### Table of minimum direct gap and effective hole mass for crystals of space group Cm

Using SIESTA with optB88-vdW, we calculated the minimum direct gap and effective hole mass of 6 crystals of space group Cm. Here are the numbers. The crystal structures used here had been relaxed beforehand with PBE+D3(BJ).

```
crystal     minimum direct gap (eV)  hole mass (mₑ)
W3MoSe2S6                     1.448            0.67
In3Se2S                       0.439            0.15
Hf4Se5S3                      0.428            0.41
W3MoTe4Se4                    0.844            1.18
W4S3O5                        1.330            0.61
Sn3Se4S2                      0.691            0.65
```

The minimum direct gap is largest for W3MoSe2S6 (1.448 eV) and smallest for Hf4Se5S3 (0.428 eV). There is a tendency for a larger minimum direct gap to come with a larger effective hole mass, with some exceptions. For W3MoSe2S6 against W3MoTe4Se4 it works the other way: the larger minimum direct gap belongs to W3MoSe2S6 (1.448 eV against 0.844 eV), but the effective hole mass of W3MoSe2S6 is smaller (0.67 mₑ against 1.18 mₑ).